Crystals of three elements: minimum direct gap, elastic constant C13 and elastic constant C33

SIESTA calculations with LDA supplied the minimum direct gap, elastic constant C13 and elastic constant C33 of the 14 crystals of three elements tabulated below.

| crystal | structure | minimum direct gap (eV) | C13 (GPa) | C33 (GPa) |
|---|---|---|---|---|
| Si6GeSn | R3m | 0.19 | 40.2 | 167.79 |
| GaAgTe2 | I-42d | 0.27 | 49.7 | 69.64 |
| Mg2PBr | R3m | 0.33 | 16.8 | 38.99 |
| BaSrH4 | P4/mmm | 0.57 | 24.2 | 68.59 |
| Al2InSb3 | I-4m2 | 0.92 | 41.1 | 78.39 |
| Al2InAs3 | I-4m2 | 1.17 | 54.3 | 101.00 |
| PtSn2S6 | P-3m1 | 1.29 | 31.4 | 35.23 |
| ZnSnO2 | I4mm | 1.33 | 57.7 | 164.17 |
| LiCu3O2 | R-3m | 1.34 | 107.6 | 127.35 |
| HfSnS4 | P-3m1 | 1.40 | 12.2 | 41.50 |
| Zn6TeS5 | P31m | 1.92 | 47.9 | 144.56 |
| RbLiSe | P4/nmm | 2.51 | 18.1 | 42.31 |
| KLiSe | P4/nmm | 2.74 | 22.1 | 49.82 |
| LiTaO3 | R3c | 3.73 | 93.6 | 284.76 |

The elastic constant C33 ranges from 35.23 GPa for PtSn2S6 to 284.76 GPa for LiTaO3. Crystals with a higher elastic constant C33 tend to have a higher elastic constant C13 as well.

Si6GeSn runs against this tendency: its elastic constant C33 of 167.79 GPa is higher than that of Al2InAs3 (101.00 GPa), yet its elastic constant C13, 40.2 GPa, is lower than the 54.3 GPa of Al2InAs3. A further exception is RbLiSe: its elastic constant C33 of 42.31 GPa is higher than the 35.23 GPa of PtSn2S6, yet its elastic constant C13 of 18.1 GPa is lower than that of PtSn2S6 (31.4 GPa). Split by whether they contain oxygen, the crystals give mean elastic constants C33 of 192.09 GPa for the 3 that do and 76.17 GPa for the others.